Each row of the table is one of 7 crystals that contain carbon, and the columns give the Debye temperature and elastic constant C11. All values come from calculations with MACE-MPA-0, run in MACE 0.3.16.

```
crystal	structure	elastic Debye temperature (K)	C11 (GPa)
NbCrC2	P-6m2	620	426
HfTa2C3	P-3m1	592	641
Zr6AlSiC4	P-6m2	589	324
Al2Co6C	P4/mmm	527	343
Ta2VWC2	P3m1	435	489
Zr2HfSi3C6	P31m	386	233
Si6SnC	R3m	369	108
```

In most cases, a crystal whose Debye temperature is higher also has an elastic constant C11 that is higher, although there are exceptions. Not every pair follows the trend. Zr6AlSiC4, whose Debye temperature is higher than that of Ta2VWC2 (589 K versus 435 K), has an elastic constant C11 of 324 GPa, which is lower than the 489 GPa found for Ta2VWC2. Averaged over the 3 crystals that contain silicon, the Debye temperature is 448 K. For the remaining crystals the mean is 544 K. Not every crystal here is known to be makeable. Calculations like these cannot settle that, and some of the crystals exist only on paper.